The table lists the Poisson's ratio, density and lattice parameter a of 12 crystals of the CsCl type, calculated with SevenNet-0 in SevenNet. The mean atomic mass is given by the composition alone and requires no calculation of the crystal.

```
crystal	Poisson's ratio	mean atomic mass (u)	density (g/cm³)	a (Å)
GaIr	0.456	130.97	15.1	3.065
TaMo	0.415	138.45	13.6	3.235
AlIr	0.439	109.60	13.2	3.018
CoCu	0.390	61.24	8.9	2.841
ZnCu	0.443	64.46	8.2	2.961
AlRh	0.382	64.95	8.0	3.004
NiB	0.431	34.75	7.3	2.510
MgPd	0.400	65.36	6.7	3.187
AlCo	0.328	42.96	6.1	2.855
LiGd	0.280	82.09	5.2	3.753
BaZn	0.297	101.36	4.8	4.119
RbF	0.342	52.23	4.2	3.460
```

A higher density tends to go with a higher Poisson's ratio, although not in every case. TaMo has a higher density than ZnCu (13.6 g/cm³ against 8.2 g/cm³), yet its Poisson's ratio is lower, at 0.415 against 0.443. GaIr shows the highest Poisson's ratio in the table (0.456), while LiGd shows the lowest Poisson's ratio (0.280).